Crystals of space group P6_3mc: c-axis product of resistivity and mean free path, c-axis Drude plasma energy and formation energy

The unnamed code was used with r2SCAN for all entries. The table holds c-axis product of resistivity and mean free path, c-axis Drude plasma energy and formation energy. It covers 7 crystals of space group P6_3mc.

```
crystal  c-axis product of resistivity and mean free path (×10⁻¹⁶ Ω m²)  c-axis Drude plasma energy (eV)  formation energy (eV/atom)
ZrNiGe                                                            60.49                              1.1                      -0.829
LuAuSn                                                           162.01                              1.2                      -0.813
NbNiGe                                                             8.98                              4.3                      -0.438
TaNiGe                                                             9.09                              4.6                      -0.353
YAuSn                                                            157.31                              1.1                      -0.928
HfNiGe                                                            72.41                              1.2                      -0.766
MgAuSn                                                            15.56                              5.6                      -0.342
```

The top value of the formation energy belongs to MgAuSn: -0.342 eV/atom. The bottom value belongs to YAuSn: -0.928 eV/atom. There is a trend here. Where the c-axis Drude plasma energy is higher, the formation energy is mostly higher as well.